Gap between filled and empty levels and maximum atomic spin moment for a set of point defects in crystals that contain nickel

The table below gives the gap between filled and empty levels and maximum atomic spin moment of 8 point defects in crystals that contain nickel, calculated with LDA in CP2K. Before these calculations, the structures were relaxed with PBEsol.

| crystal | crystal structure | defect | gap between filled and empty levels (eV) | max. spin moment of an atom (μB) |
|---|---|---|---|---|
| Ni3Pb2S2 | R-3m | Cr-doped, cell of 28 atoms | 0.0 | 0.00 |
| Na2NiO2 | Immm | 14.3% Al, −0.5% biaxial strain in the (100) plane | 0.0 | 0.30 |
| NiO | R-3m | Ge-doped, cell of 64 atoms | 0.0 | 1.24 |
| NiSb2O4 | P4_2/mbc | Sb vacancy, cell of 27 atoms | 0.0 | 1.00 |
| MgNiO3 | R-3 | Mg-on-Ni antisite, cell of 40 atoms | 0.0 | 0.24 |
| MnNiF4 | Cmmm | F vacancy (next to 1 Mn and 2 Ni), cell of 23 atoms | 0.1 | 4.86 |
| Ni2SiO4 | spinel | Ge-doped, cell of 28 atoms | 0.4 | 1.53 |
| KNiF3 | cubic perovskite | Tl-doped, cell of 30 atoms | 1.0 | 1.48 |

Crystals with a larger maximum atomic spin moment tend, on the whole, to have a larger gap between filled and empty levels as well. An exception can be seen in the F vacancy in MnNiF4, whose maximum atomic spin moment (4.86 μB) is larger than that of Tl-doped KNiF3 (1.48 μB), while its gap between filled and empty levels (0.1 eV) is smaller than that of Tl-doped KNiF3 (1.0 eV). At 4.86 μB, the maximum atomic spin moment of the F vacancy in MnNiF4 is the largest in the table. That of Cr-doped Ni3Pb2S2, at 0.00 μB, is the smallest.